## Calculated degrees of spin polarisation near the Fermi level of crystals of space group P4/mmm that contain sulfur

This table gives calculated degrees of spin polarisation near the Fermi level for 8 crystals of space group P4/mmm that contain sulfur. The method is r2SCAN, and the program is VASP 6.6.1. The crystal structures had been relaxed with PBEsol before these calculations. No calculation enters the mean atomic mass, which is fixed by the formula of each crystal.

```
crystal    degree of spin polarisation (%)  mean atomic mass (u)
BaRu2Sb2S                            11.71                102.51
CeWPb2S6                             35.95                 93.07
BaTi2Sb2S                            46.11                 84.77
ZnCoPb2S4                            75.94                 83.37
Ca2CeWS6                             83.14                 59.65
LaVSO2                               84.15                 50.78
Na5NiSO2                            100.00                 26.41
Na5NiSN2                            100.00                 25.97
```

Crystals with a higher degree of spin polarisation near the Fermi level mostly have a lower mean atomic mass.